What the table holds is the mean nearest-neighbour distance, effective hole mass, density and band gap of 7 crystals of space group R-3m that contain nitrogen, and every value comes from a rev-vdW-DF2 calculation run in CP2K 2026.2.

```
crystal  mean nearest-neighbour distance (Å)  hole mass (mₑ)  density (g/cm³)  band gap (eV)
HfGe5N8                                1.967            0.31            7.055          0.673
YGaN2                                  2.276            0.67            6.351          1.618
ZrIN                                   2.468            0.67            6.028          0.678
ScGaN2                                 2.184            0.62            5.611          1.496
YAlN2                                  2.218            0.44            5.165          0.674
ScAlN2                                 2.122            0.48            4.193          0.772
SrCN2                                  1.594            0.86            3.043          2.965
```

There's a trend here: go to a larger effective hole mass and the band gap tends to be larger too. One exception is ZrIN against ScGaN2: ZrIN has the larger effective hole mass (0.67 mₑ against 0.62 mₑ), yet its band gap is smaller, 0.678 eV against 1.496 eV. Of all the crystals here, SrCN2 gives the largest band gap, 2.965 eV, and HfGe5N8 the smallest band gap, 0.673 eV.